The table below lists the density and formation energy of 19 crystals of space group R-3, all calculated with r2SCAN in VASP 6.6.1.

| crystal | density (g/cm³) | formation energy (eV/atom) |
|---|---|---|
| YScO3 | 4.6 | -3.8602 |
| LaScB2O6 | 4.2 | -3.3358 |
| MgTiO3 | 3.9 | -3.2937 |
| Mg2TiSiO6 | 3.9 | -3.1103 |
| ScGaO3 | 5.0 | -2.8784 |
| CaMnC2O6 | 3.2 | -2.1223 |
| MnGeO3 | 5.6 | -1.9440 |
| LaSn2BiO6 | 6.8 | -1.7378 |
| Ir3RuO8 | 11.5 | -0.9355 |
| La3Ir2 | 9.9 | -0.7676 |
| WSe3O12 | 6.3 | -0.7502 |
| MgNi4S6 | 4.6 | -0.5296 |
| Li2MoGeSe6 | 5.3 | -0.4391 |
| Ni3PtAs8 | 8.2 | -0.3437 |
| CoNiSe3 | 7.0 | -0.2938 |
| Zr3Hf3AlGe | 9.2 | -0.2683 |
| PdPt3Se8 | 9.3 | -0.2243 |
| CuAu5Sn6 | 10.9 | -0.1092 |
| CuAg3Au2Sn6 | 9.2 | -0.0110 |

No crystal in the table exceeds the density of Ir3RuO8, which is 11.5 g/cm³, and none falls below that of CaMnC2O6, which is 3.2 g/cm³. The density and the formation energy broadly rise together: the crystals with a higher density are, for the most part, those with a higher formation energy. Compare Ir3RuO8 with CoNiSe3. The density of Ir3RuO8 is higher (11.5 g/cm³ against 7.0 g/cm³), while its formation energy is lower (-0.9355 eV/atom against -0.2938 eV/atom). Averaged over the 3 crystals that contain magnesium, the density comes to 4.1 g/cm³, compared with 7.3 g/cm³ for the rest.